The table below lists the surface energy and mean nearest-neighbour distance of 10 films that contain tin, calculated with PBEsol in the unnamed plane-wave code.

\begin{tabular}{lrrrr}
\hline
crystal & crystal structure & film & surface energy (J/m²) & mean nearest-neighbour distance (Å) \\
\hline
GeSn2N4(010) & P2\_1/m & 8.3 Å & 1.7 & 1.901 \\
NiAg2Sn(100) & P4/nmm & 8.3 Å & 1.1 & 2.636 \\
Ni3Sn2Sb2(001) & C2/m & 10.2 Å & 0.9 & 2.542 \\
SnO2(0001) & P3\_121 & 6.3 Å & 0.8 & 1.978 \\
AuSn4(100) & Ccce & 13.1 Å & 0.7 & 2.777 \\
Ge2SnPb2C(100) & I-4m2 & 4.2 Å & 0.5 & 2.416 \\
Sn3Te2Se(10-10) & P-3m1 & 11.3 Å & 0.4 & 2.930 \\
Sn3Te2S(10-10) & P-3m1 & 15.0 Å & 0.4 & 2.885 \\
SnSeS(110) & Imma & 8.0 Å & 0.3 & 2.557 \\
Cs2SnI6(111) & Fm-3m & 13.3 Å & 0.1 & 3.111 \\
\hline
\end{tabular}

On the whole, a higher surface energy is accompanied by a smaller mean nearest-neighbour distance. An exception is NiAg2Sn(100). Its surface energy (1.1 J/m²) is higher than that of Ge2SnPb2C(100) (0.5 J/m²), yet its mean nearest-neighbour distance, 2.636 Å, is larger than the 2.416 Å of Ge2SnPb2C(100). Cs2SnI6(111) shows the largest mean nearest-neighbour distance in the set, 3.111 Å, while the smallest mean nearest-neighbour distance, 1.901 Å, is found for GeSn2N4(010).